### Net spin moment per atom, degree of spin polarisation near the Fermi level and Fermi velocity for a set of crystals of three elements

Values of net spin moment per atom, degree of spin polarisation near the Fermi level and Fermi velocity were computed with r2SCAN in Quantum ESPRESSO for 10 crystals of three elements. They are listed below. The geometries were taken from earlier relaxations with PBEsol.

```
crystal	structure	net moment per atom (μB)	degree of spin polarisation (%)	mean Fermi velocity (×10⁵ m/s)
Ni2AgAu	Pmm2	0.246	71	2.7
VSiC2	P3m1	0.248	91	2.1
TiVN2	P-3m1	0.375	14	4.1
FePtB2	Amm2	0.456	40	3.6
TaCrN2	P4/mmm	0.744	23	6.9
MnAlCo2	Heusler	1.123	10	2.3
FeNiPt2	Pmmm	1.222	63	3.5
Fe2NiPt	I4/mmm	1.787	55	5.2
Fe2NiPt	Pmmm	1.801	57	4.7
Mn2FeNi	P4mm	2.248	31	2.5
```

The degree of spin polarisation near the Fermi level is highest for VSiC2 (91 %) and lowest for MnAlCo2 (10 %). The values show no clear connection between net spin moment per atom and degree of spin polarisation near the Fermi level.